Calculations with PBE in VASP 6.6.1 give the elastic constant C12, elastic constant C13 and density of states near the Fermi level of the 16 crystals of three elements collected in the table.

| crystal | structure | C12 (GPa) | C13 (GPa) | DOS within 0.2 eV of the Fermi level (states/eV per atom) |
|---|---|---|---|---|
| InCu3O2 | R-3m | 37.02 | 39.28 | 0.050 |
| MgGa2P2 | P6_3/mmc | 37.45 | 32.93 | 0.062 |
| HfTi2C3 | I4/mmm | 137.27 | 109.45 | 0.143 |
| Al3AsN2 | P3m1 | 49.92 | 90.87 | 0.178 |
| LiPbN | P4_2/mmc | 29.10 | 42.80 | 0.241 |
| WSiC2 | R3m | 126.98 | 115.54 | 0.399 |
| AgHgO | P4/mmm | 44.89 | 47.85 | 0.401 |
| LaAl2Pb2 | P-3m1 | 31.80 | 30.93 | 0.476 |
| TiNiSi2 | P4/mmm | 161.92 | 107.48 | 0.491 |
| Ta2W2Mo | I4mm | 170.84 | 171.73 | 0.514 |
| ZrWSi | P3m1 | 99.23 | 132.06 | 0.552 |
| Zr3MoN4 | P-6m2 | 231.10 | 167.93 | 0.580 |
| Nb3ZnNi | I4mm | 138.56 | 118.85 | 0.699 |
| Ni2CN | P4/mmm | 225.71 | 208.10 | 0.787 |
| MnWAs | P4/nmm | 196.93 | 169.14 | 0.990 |
| TaCoRu2 | P4/mmm | 205.41 | 222.24 | 1.161 |

- There is a tendency for elastic constant C13 and elastic constant C12 to go together: a higher elastic constant C13 generally comes with a higher elastic constant C12.
- Compare ZrWSi with TiNiSi2. The elastic constant C13 of ZrWSi is 132.06 GPa, that of TiNiSi2 107.48 GPa, and yet the elastic constant C12 of ZrWSi (99.23 GPa) is lower than that of TiNiSi2 (161.92 GPa).
- The 3 crystals that contain nickel have a mean elastic constant C12 of 175.40 GPa, the others one of 107.53 GPa.